**Results for crystals of space group P4mm: volume per atom and maximum zone-centre phonon frequency without LO shift**

For 7 crystals of space group P4mm, we calculated the volume per atom and maximum zone-centre phonon frequency without LO shift with WC, using SIESTA 5.4.2. The results are collected in the table below. The mean atomic mass needs no calculation beyond the formula of each crystal.

| crystal | volume per atom (Å³) | mean atomic mass (u) | max. phonon at Γ, no LO shift (cm⁻¹) |
|---|---|---|---|
| PbTiO3 | 12.422 | 61 | 592 |
| NaLiAu2Se2 | 20.156 | 97 | 219 |
| PbZrO3 | 14.420 | 69 | 567 |
| BaTiSe3 | 25.147 | 84 | 260 |
| KNaHI | 31.417 | 47 | 760 |
| Cu3Se2 | 16.294 | 70 | 247 |
| SnPbO3 | 14.103 | 75 | 642 |

As a rule, though not a strict one, the mean atomic mass decreases as the maximum zone-centre phonon frequency without LO shift increases. Compare SnPbO3 and PbZrO3. SnPbO3 has the higher maximum zone-centre phonon frequency without LO shift, 642 cm⁻¹ against 567 cm⁻¹, yet the mean atomic mass of SnPbO3, at 75 u, is higher than the 69 u of PbZrO3. The 3 crystals that contain selenium have a mean maximum zone-centre phonon frequency without LO shift of 242 cm⁻¹, compared with 640 cm⁻¹ for the rest.